The table holds density of states near the Fermi level and mean nearest-neighbour distance for 7 films that contain niobium. The values come from r2SCAN calculations run in VASP.

```
crystal         crystal structure    film  DOS within 0.2 eV of the Fermi level (states/eV per atom)  mean nearest-neighbour distance (Å)
KLaNb2O6(100)               I-42m   8.5 Å                                                      0.340                                2.079
Nb3Al8(100)                  C2/m   9.2 Å                                                      0.408                                2.683
Ta5NbC3N3(010)               Amm2  13.6 Å                                                      0.288                                2.069
HfNb2MoC4(010)               C2/m   6.3 Å                                                      0.397                                2.085
NbW3(010)                    Cmmm   4.5 Å                                                      0.879                                2.595
Nb2MoSi6(001)                C222  13.1 Å                                                      0.527                                2.548
Ta2NbIr(110)              Heusler   4.5 Å                                                      1.035                                2.645
```

- Of all entries, Ta2NbIr(110) has the highest density of states near the Fermi level, at 1.035 states/eV per atom, and Ta5NbC3N3(010) the lowest, at 0.288 states/eV per atom.
- Where the mean nearest-neighbour distance is larger, the density of states near the Fermi level is mostly higher too.
- The tendency fails for Nb3Al8(100) and NbW3(010). Although Nb3Al8(100) has the larger mean nearest-neighbour distance (2.683 Å against 2.595 Å), its density of states near the Fermi level is lower (0.408 states/eV per atom against 0.879 states/eV per atom).